Calculated transverse speed of sound, volume per atom and longitudinal speed of sound of crystals that contain tungsten

For 15 crystals that contain tungsten, the transverse speed of sound, volume per atom and longitudinal speed of sound were calculated with PBEsol, using VASP, and the results are collected in the table.

```
crystal,transverse speed of sound (km/s),volume per atom (Å³),longitudinal speed of sound (km/s)
W2MoO9 (Cmmm),4.49,15.0,7.69
VWSi2Ge2 (P4/mmm),4.19,13.8,6.69
NbWC (P4/nmm),3.58,12.9,6.39
WGeO4 (I4_1md),3.41,10.8,5.26
WMoSiGe (P3m1),3.25,15.1,5.88
Ba2FeWO6 (Fm-3m),3.09,13.0,5.69
Mg3Zn3W2N8 (Pm),3.06,12.5,5.95
TiWGe (I4mm),3.05,15.2,5.50
TaRuWMo (F-43m),2.84,15.4,5.47
HfWC (P3m1),2.77,13.8,5.18
Ti3Al2W3 (R32),2.63,15.5,5.24
WAs (I4_1md),2.55,16.0,5.03
TiTaW2 (P4/mmm),2.09,16.1,4.59
TiWO5 (Pmc2_1),1.83,16.0,3.34
Au7W (Fm-3m),1.06,16.8,3.39
```

In the volume per atom column, the top value is found for Au7W and the bottom value for WGeO4, 16.8 Å³ and 10.8 Å³ respectively. The transverse speed of sound and the volume per atom move mostly in opposite directions: a higher transverse speed of sound usually goes with a smaller volume per atom. W2MoO9 and Mg3Zn3W2N8 go against this tendency: W2MoO9 has the higher transverse speed of sound (4.49 km/s against 3.06 km/s), yet its volume per atom is larger, 15.0 Å³ against 12.5 Å³.